Using VASP 6.6.1, I obtained the density and lattice parameter a of 9 crystals of space group R-3m at the rMS-RPBEl level. These calculated values are listed in the table.

```
crystal,density (g/cm³),a (Å)
GaAgO2,7.0,3.03
ZrTaC2,10.3,3.23
InAgO2,6.9,3.33
Ti3Co4Cu,7.5,4.11
Ti3Co4Rh,7.9,4.12
Ti3Co4Pt,9.4,4.14
Ti3Co4Ag,7.8,4.18
Ti3Mo2,6.8,4.50
Ta3Mo2,14.5,4.52
```

At 4.52 Å, the lattice parameter a of Ta3Mo2 is the largest in the table. The smallest lattice parameter a, 3.03 Å, belongs to GaAgO2. In this table I find no clear relation between the lattice parameter a and the density. Of the crystals in the table, 5 contain titanium. Their lattice parameter a averages 4.21 Å, against 3.53 Å for all others. With lattice parameters a of 4.50 Å and 4.52 Å, Ti3Mo2 and Ta3Mo2 are almost alike in this respect. Their densities, however, are distinctly different: 6.8 g/cm³ and 14.5 g/cm³.